### Calculated effective hole mass and band gap for crystals of four elements

I ran r2SCAN+rVV10 calculations in VASP for 7 crystals of four elements, and the table gives the resulting effective hole mass and band gap. The crystal structures had been relaxed with r2SCAN+D3(BJ) before these calculations.

| crystal | hole mass (mₑ) | band gap (eV) |
|---|---|---|
| K2CdI2F2 (P4/mmm) | 0.8 | 3.04 |
| Al4B4PN7 (Pmm2) | 1.1 | 1.82 |
| CuSbP2Se6 (C2) | 0.6 | 1.05 |
| W4TeSe4S3 (Cm) | 0.9 | 0.98 |
| GaIn3Se3S (P3m1) | 0.3 | 0.91 |
| Bi2Sb4Te8Se (Cm) | 0.2 | 0.45 |
| InSbTe2Se (R3m) | 0.4 | 0.34 |

The band gap ranged from 0.34 eV for InSbTe2Se up to 3.04 eV for K2CdI2F2. There was a general tendency for a larger band gap to go with a larger effective hole mass. One exception was K2CdI2F2: its band gap was larger than that of Al4B4PN7 (3.04 eV against 1.82 eV), yet its effective hole mass was smaller (0.8 mₑ against 1.1 mₑ). Taking only the 3 crystals that contain tellurium, I got a mean band gap of 0.59 eV. The others gave a mean of 1.71 eV.